# Crystals that contain silver: density and Debye temperature

We calculated the density and Debye temperature of 14 crystals that contain silver with PET-OMAD-S, using UPET. The values are collected below.

| crystal | structure | density (g/cm³) | elastic Debye temperature (K) |
|---|---|---|---|
| K4Ag2AsP | C2/m | 3.53 | 207 |
| NaLi4Ag3S4 | P-43m | 3.96 | 266 |
| Al2GaAg3S6 | P31m | 4.90 | 320 |
| Al2CuAg | R3m | 6.26 | 248 |
| InAgSe2 | R-3m | 7.29 | 218 |
| In2CoAg3O6 | C2/m | 7.41 | 316 |
| AgSbTe2 | R-3m | 7.46 | 189 |
| NaAg4Sb2 | R-3m | 7.55 | 160 |
| CuAgRu | I4mm | 10.94 | 321 |
| InAg9AuSn | P4mm | 11.07 | 208 |
| CuAg3Ru4 | R-3m | 11.50 | 332 |
| Ag6RhIr | P-6m2 | 12.33 | 269 |
| Ag4Au | R-3m | 12.53 | 232 |
| InAgAu2 | P3m1 | 14.08 | 165 |

Knowing the Debye temperature of a crystal in this table says little about its density. Across the table the density ranges from 3.53 g/cm³ for K4Ag2AsP to 14.08 g/cm³ for InAgAu2. The Debye temperature hardly separates NaLi4Ag3S4 (266 K) from Ag6RhIr (269 K). The density does, at 3.96 g/cm³ against 12.33 g/cm³. The 3 crystals that contain gold have a mean density of 12.56 g/cm³, the others one of 7.56 g/cm³.